## Films with (110) faces: surface energy and mean nearest-neighbour distance

For 8 films with (110) faces, the surface energy and mean nearest-neighbour distance given below were calculated at the PET-OMat-S+D3(BJ) level using UPET 0.3.1.

```
crystal          crystal structure    film  surface energy (J/m²)  mean nearest-neighbour distance (Å)
HgTe(110)              zinc blende   4.7 Å                   0.23                               2.7722
BAs(110)               zinc blende  10.2 Å                   1.91                               2.0420
CdSe(110)              zinc blende   8.8 Å                   0.44                               2.6144
GaSb(110)              zinc blende  12.8 Å                   0.67                               2.6526
Ti2GaPt2Sb(110)              I-42d  10.7 Å                   2.13                               2.5530
CdSiBi2(110)                 I-42d   6.9 Å                   0.41                               2.7358
ZnTe(110)              zinc blende  10.9 Å                   0.46                               2.6099
TiO2(110)                     C2/m   3.6 Å                   0.74                               1.8256
```

Of all entries, the surface energy is highest for Ti2GaPt2Sb(110), at 2.13 J/m², and lowest for HgTe(110), at 0.23 J/m². In general, the mean nearest-neighbour distance is smaller where the surface energy is higher, although the trend is not strict. Ti2GaPt2Sb(110) and TiO2(110) run against this tendency. The surface energy of Ti2GaPt2Sb(110) is higher (2.13 J/m² against 0.74 J/m²), yet its mean nearest-neighbour distance is larger (2.5530 Å against 1.8256 Å).